# Crystals that contain ruthenium: shear modulus, volume per atom and elastic constant C44

I ran PET-OMat-S calculations in UPET 0.3.1 on 13 crystals that contain ruthenium, and the table below collects their shear modulus, volume per atom and elastic constant C44.

| crystal | structure | shear modulus (GPa) | volume per atom (Å³) | C44 (GPa) |
|---|---|---|---|---|
| NbRu2Mo | P4mm | 56 | 15.769 | 64.6 |
| TiRuSi4 | R-3m | 56 | 15.605 | 110.8 |
| ZrRuSi2 | P4/mmm | 33 | 15.248 | 60.9 |
| TaRu3 | Cu3Au type | 114 | 14.790 | 154.1 |
| Ru4SiGe3 | R3 | 75 | 14.297 | 63.2 |
| Co2IrRuSi8 | R3m | 49 | 14.184 | 56.6 |
| Ir3Ru4 | R-3m | 203 | 14.101 | 179.8 |
| CuPtIrRu | P4mm | 117 | 14.024 | 122.3 |
| Al8Pt3Ru5 | Pm-3m | 116 | 13.741 | 112.4 |
| CoNi2RuSi8 | R-3m | 38 | 13.636 | 42.3 |
| NiRu3 | P-6m2 | 137 | 13.173 | 113.8 |
| Ni3Ru | R-3m | 102 | 11.712 | 95.1 |
| ZrRu2N3 | P-3m1 | 140 | 10.404 | 154.5 |

Ir3Ru4 has the highest shear modulus here (203 GPa), while ZrRuSi2 has the lowest (33 GPa). The shear modulus and the elastic constant C44 tend to rise together in this table. I note an exception in NiRu3 and TaRu3. The shear modulus is 137 GPa for NiRu3 and 114 GPa for TaRu3, and the elastic constant C44 is 113.8 GPa and 154.1 GPa, so the elastic constant C44 of NiRu3 is lower.